# Maximum shift of a host atom, maximum gap near the Fermi level and outward shift of the neighbours of copper vacancies in crystals that contain oxygen

The maximum shift of a host atom, maximum gap near the Fermi level and outward shift of the neighbours shown below for 14 copper vacancies in crystals that contain oxygen were calculated with PBEsol, with every run done in VASP.

```
crystal     crystal structure                                      defect  max. shift of a host atom (Å)  max. gap near the Fermi level (eV)  mean outward shift of neighbours (Å)
Na3CuO2                  Ibam                Cu vacancy, cell of 23 atoms                           0.43                                1.62                                 0.426
LaCuO2                   R-3m                Cu vacancy, cell of 31 atoms                           0.19                                2.54                                 0.194
Ba2ScCuO4              P4/mmm                Cu vacancy, cell of 31 atoms                           0.16                                2.25                                 0.165
GaIn3Cu4O8              P-3m1  Cu vacancy (site 2 of 2), cell of 47 atoms                           0.13                                0.37                                 0.088
ScInCu2O4               P-3m1                Cu vacancy, cell of 31 atoms                           0.14                                1.21                                 0.087
InCuO2               P6_3/mmc                Cu vacancy, cell of 31 atoms                           0.17                                0.71                                 0.079
GaInCu2O4               P-3m1                Cu vacancy, cell of 31 atoms                           0.11                                0.90                                 0.066
GaCuO2               P6_3/mmc                Cu vacancy, cell of 31 atoms                           0.05                                1.36                                 0.048
AlGaCu2O4               P-3m1                Cu vacancy, cell of 31 atoms                           0.05                                1.75                                 0.044
CuScO2                   R-3m                Cu vacancy, cell of 27 atoms                           0.15                                2.69                                 0.030
AlInCu2O4                P2/m  Cu vacancy (site 1 of 2), cell of 31 atoms                           0.24                                1.43                                 0.016
Cu7AgO4                  P2/m  Cu vacancy (site 2 of 4), cell of 23 atoms                           0.16                                0.51                                -0.135
Cu2O                    Pn-3m                Cu vacancy, cell of 23 atoms                           0.16                                0.62                                -0.164
Cu8SO3                  P-42m  Cu vacancy (next to 2 O), cell of 23 atoms                           0.34                                0.82                                -0.181
```

Set against the maximum shift of a host atom, the maximum gap near the Fermi level of these crystals shows no evident trend. Mean maximum shift of a host atom: 0.09 Å for the 4 crystals that contain gallium, 0.21 Å for all others.